### Results for crystals of space group P4mm: maximum zone-centre phonon frequency without LO shift, c-axis Drude plasma energy and lattice parameter a

The table lists maximum zone-centre phonon frequency without LO shift, c-axis Drude plasma energy and lattice parameter a for 8 crystals of space group P4mm, calculated with PBEsol in VASP 6.6.1.

| crystal | max. phonon at Γ, no LO shift (cm⁻¹) | c-axis Drude plasma energy (eV) | a (Å) |
|---|---|---|---|
| TiTaNb2 | 234.85 | 6.540 | 3.2550 |
| Nb2CuRu | 237.17 | 4.091 | 3.2127 |
| TiAlCu2 | 310.17 | 5.132 | 2.8927 |
| Al3AgPtRh | 352.49 | 4.038 | 3.0540 |
| AlCoIrW | 358.46 | 4.409 | 2.7835 |
| TiAlPtW | 333.40 | 2.656 | 3.1685 |
| TaAl3Cu2 | 304.35 | 4.812 | 2.7647 |
| Nb2Si2CN | 639.54 | 5.336 | 3.1348 |

The table shows no consistent connection between maximum zone-centre phonon frequency without LO shift and c-axis Drude plasma energy.